# Crystals of three elements: band gap, maximum zone-centre phonon frequency without LO shift and mean nearest-neighbour distance

For 8 crystals of three elements, the table gives the band gap, maximum zone-centre phonon frequency without LO shift and mean nearest-neighbour distance as calculated with rev-vdW-DF2 using VASP.

```json
[
  {"crystal": "Pb2SO", "structure": "P-4m2", "band gap (eV)": 0.168, "max. phonon at Γ, no LO shift (cm⁻¹)": 236, "mean nearest-neighbour distance (Å)": 2.651},
  {"crystal": "In2SeS", "structure": "P-6m2", "band gap (eV)": 0.387, "max. phonon at Γ, no LO shift (cm⁻¹)": 269, "mean nearest-neighbour distance (Å)": 2.608},
  {"crystal": "BeSnS2", "structure": "P4mm", "band gap (eV)": 0.000, "max. phonon at Γ, no LO shift (cm⁻¹)": 284, "mean nearest-neighbour distance (Å)": 2.385},
  {"crystal": "Cd2PI", "structure": "P3m1", "band gap (eV)": 0.000, "max. phonon at Γ, no LO shift (cm⁻¹)": 290, "mean nearest-neighbour distance (Å)": 2.621},
  {"crystal": "ZrMoSe4", "structure": "P-6m2", "band gap (eV)": 0.000, "max. phonon at Γ, no LO shift (cm⁻¹)": 318, "mean nearest-neighbour distance (Å)": 2.625},
  {"crystal": "ZnSn3O4", "structure": "P4mm", "band gap (eV)": 1.223, "max. phonon at Γ, no LO shift (cm⁻¹)": 540, "mean nearest-neighbour distance (Å)": 2.157},
  {"crystal": "MgSn3O4", "structure": "P4mm", "band gap (eV)": 1.212, "max. phonon at Γ, no LO shift (cm⁻¹)": 625, "mean nearest-neighbour distance (Å)": 2.147},
  {"crystal": "MgSnN2", "structure": "P3m1", "band gap (eV)": 0.000, "max. phonon at Γ, no LO shift (cm⁻¹)": 642, "mean nearest-neighbour distance (Å)": 2.058}
]
```

For the 3 crystals that contain oxygen, the mean band gap comes to 0.868 eV. For the others it comes to 0.077 eV. In this table, the band gap and the mean nearest-neighbour distance show no clear relation.